## Calculated mean nearest-neighbour distance and density of crystals that contain antimony

We report calculated mean nearest-neighbour distance and density for 9 crystals that contain antimony. Calculations used HSE06 in the unnamed code.

| crystal | structure | mean nearest-neighbour distance (Å) | density (g/cm³) |
|---|---|---|---|
| BiSb | R3m | 2.9853 | 8.1 |
| Al2Ga4Sb3P3 | P3m1 | 2.4619 | 4.4 |
| Al2InSb2As | P3m1 | 2.6329 | 4.7 |
| SnSb | Pmna | 3.0388 | 7.1 |
| AlGa3Sb3P | Pmm2 | 2.5648 | 4.9 |
| AlGaIn2Sb4 | R3m | 2.7078 | 5.3 |
| Cu3SbS4 | I-42m | 2.3283 | 4.6 |
| AlGa4Sb4N | R3m | 2.4403 | 5.3 |
| In7Au4Sb | P-43m | 2.8570 | 9.8 |

The data show a general trend of density rising with mean nearest-neighbour distance. Compared with AlGa4Sb4N, Al2InSb2As has a larger mean nearest-neighbour distance (2.6329 Å against 2.4403 Å), while its density is lower (4.7 g/cm³ against 5.3 g/cm³). Among the listed crystals, mean nearest-neighbour distance is largest for SnSb (3.0388 Å) and smallest for Cu3SbS4 (2.3283 Å).